This table holds calculated change in volume per atom and distance to the site's neighbours for 6 point defects in crystals that contain ruthenium. The method was GFN1-xTB, and the program was tblite.

```
crystal,crystal structure,defect,change in volume (%),mean distance to neighbours (Å)
IrRu3O8,R-3,"Cl-doped, cell of 24 atoms",5.689,2.288
Ru,hcp,"Ta-doped, cell of 36 atoms",-0.292,2.710
RuO2,rutile,25% Bi,13.213,2.270
RhRu9,P-6m2,2.78% Pd,0.407,2.743
Ru2O3,C2/c,4.17% F,1.516,2.285
TiRu3O8,Cmmm,"Cl-doped, cell of 24 atoms",6.570,2.348
```

In most cases, where the change in volume per atom is larger, the distance to the site's neighbours is smaller. Not all pairs follow the trend. Cl-doped TiRu3O8 has a larger change in volume per atom than Ru2O3 with 4.17% F (6.570 % vs. 1.516 %). Its distance to the site's neighbours is larger, though: 2.348 Å vs. 2.285 Å. The change in volume per atom is largest for RuO2 with 25% Bi and smallest for Ta-doped Ru. The two values are 13.213 % and -0.292 %.